Using PBE as implemented in SIESTA 5.4.2, the maximum gap near the Fermi level and maximum atomic spin moment were computed for 15 point defects in crystals that contain oxygen. The table summarizes these values. Before these calculations, the structures had been relaxed with PBEsol.

```
crystal,crystal structure,defect,max. gap near the Fermi level (eV),max. spin moment of an atom (μB)
WMoO6,P4mm,"Mo vacancy, cell of 31 atoms",0.59,2.1
MgZnO2,P3m1,"Cu-doped, cell of 32 atoms",1.02,0.6
GeO2,P3_221,16.7% N,1.33,0.9
Mg2GeSnO6,R3,"Bi-doped, cell of 40 atoms",1.34,0.2
AlGaIn2O6,P-6m2,"Cd-doped, cell of 30 atoms",1.72,0.1
MgZnSn2O6,R3,"In-doped, cell of 40 atoms",1.96,0.1
Ba2CuClO2,R-3m,"Pd-doped, cell of 24 atoms",2.23,0.5
Sr5CdO6,Pmmm,"Sr vacancy (site 1 of 3), cell of 23 atoms",2.34,0.3
HfO2,P2_1/c,12.5% N,2.35,0.8
Li2ZrWO6,R3,"Li-on-W antisite, cell of 40 atoms",2.43,0.7
ZnCdSi2O6,R3,"Si vacancy (site 2 of 2), cell of 39 atoms",2.56,0.5
NaNbO3,R-3,"Nb vacancy, cell of 39 atoms",2.75,1.0
Ba2CaWO6,I4/m,"Ca vacancy, cell of 39 atoms",3.06,0.1
Mg3Zn2O5,R-3m,"Zn vacancy, cell of 39 atoms",3.07,0.2
Li2TaNbO6,R3,"W-doped, cell of 40 atoms",3.58,0.6
```

The 3 crystals that contain tungsten have a mean maximum atomic spin moment of 1.0 μB, compared with 0.5 μB for the others. The maximum gap near the Fermi level does not follow the maximum atomic spin moment in any evident way here.